Calculated densities of states near the Fermi level of crystals that contain nitrogen

For 10 crystals that contain nitrogen we computed the densities of states near the Fermi level at the PBE level in GPAW. The results are given in the following table. Before these calculations, all structures were relaxed with PBEsol. We list the mean atomic mass for reference. It is taken from the formula rather than computed.

| crystal | DOS within 0.2 eV of the Fermi level (states/eV per atom) | mean atomic mass (u) |
|---|---|---|
| VN (P-62m) | 0.28 | 32 |
| Ni4N (P-43m) | 0.89 | 50 |
| RuN (P-62m) | 0.95 | 58 |
| Zr2CN (P-6m2) | 0.23 | 52 |
| TlGeN2 (P6_3/mmc) | 0.35 | 76 |
| HfTi2NbN4 (P2/m) | 0.42 | 53 |
| Zr2TiN2O (I4/mmm) | 0.50 | 46 |
| Hf3MoN2 (Amm2) | 0.47 | 110 |
| ZrTiN2 (P4/mmm) | 0.41 | 42 |
| AlGa3As2N2 (Cmm2) | 0.12 | 52 |

The highest density of states near the Fermi level in the table belongs to RuN (0.95 states/eV per atom), and the lowest to AlGa3As2N2 (0.12 states/eV per atom). The density of states near the Fermi level does not follow the mean atomic mass in any obvious way here.